# Band gaps for crystals of space group Pmm2 that contain oxygen

Calculated band gaps for 10 crystals of space group Pmm2 that contain oxygen are given in the table. The calculations used LDA as implemented in Quantum ESPRESSO. Structural relaxation was carried out separately, with PBE, prior to these calculations. The mean atomic mass is not a result of the calculations. It follows directly from the formula.

| crystal | band gap (eV) | mean atomic mass (u) |
|---|---|---|
| LiAgGeO3 | 0.5 | 39 |
| WMoO6 | 0.1 | 47 |
| Sr2HfTiO6 | 2.4 | 50 |
| KLiTa2O6 | 2.1 | 50 |
| Ba2TiSnO6 | 1.5 | 54 |
| BaSrHfTiO6 | 2.4 | 55 |
| ZrHf2NbO8 | 0.0 | 56 |
| ZrHf2SnO8 | 2.3 | 58 |
| ZrHf3O8 | 4.4 | 63 |
| Hf3NbO8 | 0.0 | 63 |

Within this table, knowing the mean atomic mass of a crystal tells one little about its band gap.

The band gaps from LDA are, as a rule, underestimates of the measured values. As a caveat, the calculations do not demonstrate that all of these crystals can be produced. Some of them have so far been described only on paper.